This section turns to 14 crystals that contain tungsten, whose elastic constant C44, bulk modulus, mean nearest-neighbour distance and elastic constant C13 were computed with PET-OMat-S as implemented in UPET 0.3.1 and are listed in the table that follows.

| crystal | structure | C44 (GPa) | bulk modulus (GPa) | mean nearest-neighbour distance (Å) | C13 (GPa) |
|---|---|---|---|---|---|
| WB | I4_1/amd | 181.5 | 335.48 | 2.11 | 241.1 |
| Cr4W3MoN8 | P-3m1 | 253.3 | 280.11 | 2.09 | 213.6 |
| AgW4 | I4/mmm | 97.9 | 214.46 | 2.73 | 189.1 |
| TaNbW2CN3 | P4mm | 38.8 | 330.82 | 2.19 | 182.4 |
| TaWCN | P4/mmm | 89.1 | 325.83 | 2.18 | 180.2 |
| ZrWN2 | P6_3/mmc | 193.7 | 293.89 | 2.24 | 179.9 |
| Zr2Nb2WC5 | R-3m | 188.5 | 263.11 | 2.26 | 170.7 |
| Cr2W2P3N | P3m1 | 129.8 | 180.75 | 2.31 | 143.2 |
| HfWC | P3m1 | 91.6 | 219.41 | 2.19 | 135.7 |
| TiWCS | P-6m2 | 70.4 | 192.93 | 2.25 | 132.7 |
| TiTaCo9W | P3m1 | 106.5 | 218.16 | 2.52 | 105.8 |
| Zr2TaWN2 | P4mm | 41.7 | 135.97 | 2.24 | 100.5 |
| Li2WSnO6 | R3 | 101.6 | 129.75 | 1.97 | 88.7 |
| Li12WMoN8 | P-4m2 | 68.7 | 82.01 | 1.98 | 31.6 |

The highest elastic constant C13 in the table is found for WB, namely 241.1 GPa, and the lowest for Li12WMoN8, namely 31.6 GPa. There is a general tendency for the elastic constant C13 to increase along with the bulk modulus: a higher bulk modulus usually goes together with a higher elastic constant C13. ZrWN2 runs against this tendency: its bulk modulus of 293.89 GPa is higher than that of AgW4 (214.46 GPa), yet its elastic constant C13, 179.9 GPa, is lower than the 189.1 GPa found for AgW4.